## Computed values for films that contain arsenic: electron affinity, surface energy and band gap

With PBE in GPAW, the electron affinity, surface energy and band gap were calculated for 9 films that contain arsenic. The results are listed in the table.

```
crystal	crystal structure	film	electron affinity (eV)	surface energy (J/m²)	band gap (eV)
In3AsP2(010)	Imm2	12.8 Å	4.295	0.6	0.7
Al2GaAs2P(100)	I-4m2	4.0 Å	3.490	0.6	1.9
Al3As2N(100)	I-4m2	7.5 Å	4.215	0.6	0.5
AlGa2Sb2As(010)	Imm2	8.6 Å	3.917	0.5	0.8
Li3As(11-20)	P6/mmm	11.3 Å	3.102	0.5	0.9
Al3AsP2(11-20)	P3m1	5.9 Å	5.099	0.9	0.4
RuOsAs4(110)	P2/m	5.3 Å	4.327	0.7	0.2
In2BAs3(11-20)	P3m1	6.1 Å	4.259	0.1	0.3
GaAs(10-10)	wurtzite	10.5 Å	4.056	0.5	0.9
```

Crystals with a larger band gap mostly have a smaller electron affinity. This is a tendency, not a strict rule. Against this tendency, the electron affinity of In3AsP2(010) (4.295 eV) is larger than that of Al3As2N(100) (4.215 eV), although In3AsP2(010) has a larger band gap (0.7 eV against 0.5 eV).